A table of crystals of space group P-6m2 with their minimum direct gaps

The values in the table were not taken from experiment but calculated with G0W0@PBE in ABINIT: they gave the minimum direct gaps of 14 crystals of space group P-6m2. We took the crystal structures as previously relaxed with PBEsol. Unlike the other columns, the mean atomic mass was not calculated but taken from the chemical formula.

```
crystal     mean atomic mass (u)  minimum direct gap (eV)
K2Be2BiAs                  63.35                    0.658
BaLiBi                    117.75                    0.781
CsSr2AsCl2                 75.66                    1.078
BaLiSb                     88.68                    1.119
RbSr2AsBr2                 82.57                    1.165
K4PCl                      37.14                    1.223
CsSr2AsI2                 106.15                    1.284
KSr2AsI2                   90.51                    1.814
Mg3Te2Se                   67.85                    2.057
GaAlN2                     31.18                    2.957
Ba3SeS2                    92.51                    3.462
Ca3Te2Se                   75.73                    3.824
Na3BrCl2                   36.63                    6.487
Cs3BrCl2                   91.59                    6.899
```

The largest minimum direct gap in the table belonged to Cs3BrCl2, at 6.899 eV, while K2Be2BiAs had the smallest minimum direct gap, at 0.658 eV. In this table, the minimum direct gap and the mean atomic mass showed no clear relation to each other. For the 3 entries that contain bromine, the mean minimum direct gap came to 4.850 eV, whereas the other entries gave 1.842 eV.